# Table of maximum gap near the Fermi level and substitution energy for aluminium-doped crystals that contain nitrogen

This page collects maximum gap near the Fermi level and substitution energy for 8 aluminium-doped crystals that contain nitrogen. All values come from PBE calculations in Quantum ESPRESSO.

```json
[
  {"crystal": "Si2GeN4", "crystal structure": "Cc", "defect": "Al-doped, cell of 28 atoms", "max. gap near the Fermi level (eV)": 3.40, "substitution energy (eV)": -1.369},
  {"crystal": "Ge3N4", "crystal structure": "Fd-3m", "defect": "Al-doped, cell of 28 atoms", "max. gap near the Fermi level (eV)": 1.91, "substitution energy (eV)": -1.017},
  {"crystal": "ScGaN2", "crystal structure": "R-3m", "defect": "Al-doped, +1% biaxial strain in the (0001) plane, cell of 28 atoms", "max. gap near the Fermi level (eV)": 1.41, "substitution energy (eV)": -2.096},
  {"crystal": "HfGeSn2N4", "crystal structure": "Cm", "defect": "Al-doped, cell of 32 atoms", "max. gap near the Fermi level (eV)": 1.36, "substitution energy (eV)": -1.593},
  {"crystal": "YScInN3", "crystal structure": "Imm2", "defect": "Al-doped, cell of 30 atoms", "max. gap near the Fermi level (eV)": 1.22, "substitution energy (eV)": -1.979},
  {"crystal": "ZnSiN2", "crystal structure": "R3m", "defect": "Al-doped, −1.6% biaxial strain in the (0001) plane, cell of 28 atoms", "max. gap near the Fermi level (eV)": 1.03, "substitution energy (eV)": -0.744},
  {"crystal": "MgZrN2", "crystal structure": "R-3m", "defect": "Al-doped, cell of 28 atoms", "max. gap near the Fermi level (eV)": 0.96, "substitution energy (eV)": 0.494},
  {"crystal": "Sc3InN4", "crystal structure": "C2/m", "defect": "Al-doped, cell of 48 atoms", "max. gap near the Fermi level (eV)": 0.79, "substitution energy (eV)": -2.497}
]
```

The table places Al-doped MgZrN2 at one end of the substitution energy range, with 0.494 eV, and Al-doped Sc3InN4 at the other, with −2.497 eV. In this table, substitution energy and maximum gap near the Fermi level show no clear relation. Defect energies on this page are for neutral defects, with atoms exchanged with the pure elements.